Calculated mean nearest-neighbour distance and Debye temperature of crystals that contain zirconium

This table holds calculated mean nearest-neighbour distance and Debye temperature for 15 crystals that contain zirconium. The calculations were done in UPET at the PET-MAD-S 1.6 level.

| crystal | structure | mean nearest-neighbour distance (Å) | elastic Debye temperature (K) |
|---|---|---|---|
| ZrTi2Nb2N5 | R3m | 2.18 | 582.1 |
| Zr2W3MoN6 | Cm | 2.19 | 548.8 |
| ZrHf2Nb2N5 | I4mm | 2.23 | 475.6 |
| Zr2HfNbN4 | P-6m2 | 2.25 | 634.4 |
| ZrHf5C2N4 | C2/m | 2.26 | 510.0 |
| Zr6CN5 | C2/m | 2.29 | 641.9 |
| ZrTi3Si4 | Cc | 2.49 | 589.5 |
| SrZr2PbS6 | Pmm2 | 2.56 | 237.4 |
| ZrTiSi2Ge2 | C2 | 2.64 | 473.3 |
| ZrHfPdSi | Pm | 2.65 | 275.8 |
| Zr4SiGe7 | Cm | 2.67 | 401.7 |
| ZrHfTaSi | Pm | 2.69 | 264.6 |
| Zr10AlGaSi6 | P-31m | 2.75 | 448.4 |
| ZrV2 | cubic Laves | 2.76 | 283.9 |
| ZrHfCu | I4mm | 2.81 | 272.0 |

The mean nearest-neighbour distance ranges from 2.18 Å for ZrTi2Nb2N5 to 2.81 Å for ZrHfCu. Crystals with a larger mean nearest-neighbour distance mostly have a lower Debye temperature.

One exception is Zr10AlGaSi6. Its mean nearest-neighbour distance is larger than that of SrZr2PbS6 (2.75 Å against 2.56 Å), and still its Debye temperature, at 448.4 K, is higher than that of SrZr2PbS6, at 237.4 K. Another such case is Zr6CN5 compared with Zr2W3MoN6. The mean nearest-neighbour distance of Zr6CN5, 2.29 Å, is larger than the 2.19 Å found for Zr2W3MoN6, yet the Debye temperature of Zr6CN5 (641.9 K) is higher than that of Zr2W3MoN6 (548.8 K). With a mean nearest-neighbour distance of 2.75 Å for Zr10AlGaSi6 and 2.76 Å for ZrV2, the two are almost equal in mean nearest-neighbour distance. Their Debye temperature, however, differs clearly: 448.4 K against 283.9 K. Whether each of these crystals can be made is not something these calculations answer. Some of them exist only on paper.